Values of density of states near the Fermi level and substitution energy in gallium-doped crystals that contain platinum

For 6 gallium-doped crystals that contain platinum, the table reports the density of states near the Fermi level and substitution energy as calculated with PBEsol in Quantum ESPRESSO.

| crystal | crystal structure | defect | DOS within 0.4 eV of the Fermi level (states/eV per atom) | substitution energy (eV) |
|---|---|---|---|---|
| AuPt3 | Cmmm | Ga-doped, cell of 32 atoms | 1.04 | -1.96 |
| Al3Pt2 | P-3m1 | Ga-doped, cell of 30 atoms | 0.19 | 0.61 |
| Al4CuPt | R-3m | Ga-doped, cell of 24 atoms | 0.34 | 0.18 |
| InPt3 | Cu3Au type | Ga-doped, cell of 32 atoms | 0.65 | -0.19 |
| HgPtSn | half-Heusler | Ga-doped, cell of 24 atoms | 0.39 | 0.56 |
| Zn2AuPtGe2 | R3m | Ga-doped, cell of 24 atoms | 0.38 | -0.24 |

Ga-doped Al3Pt2 shows the highest substitution energy in the table, at 0.61 eV, while Ga-doped AuPt3 shows the lowest substitution energy, at -1.96 eV. As a rule, the substitution energy is lower where the density of states near the Fermi level is higher, with some exceptions. One exception involves Ga-doped InPt3 and Ga-doped Zn2AuPtGe2. The density of states near the Fermi level of Ga-doped InPt3 (0.65 states/eV per atom) exceeds that of Ga-doped Zn2AuPtGe2 (0.38 states/eV per atom), while its substitution energy (-0.19 eV) is higher than that of Ga-doped Zn2AuPtGe2 (-0.24 eV). The defects are neutral, and their energies refer to atoms exchanged with the pure elements.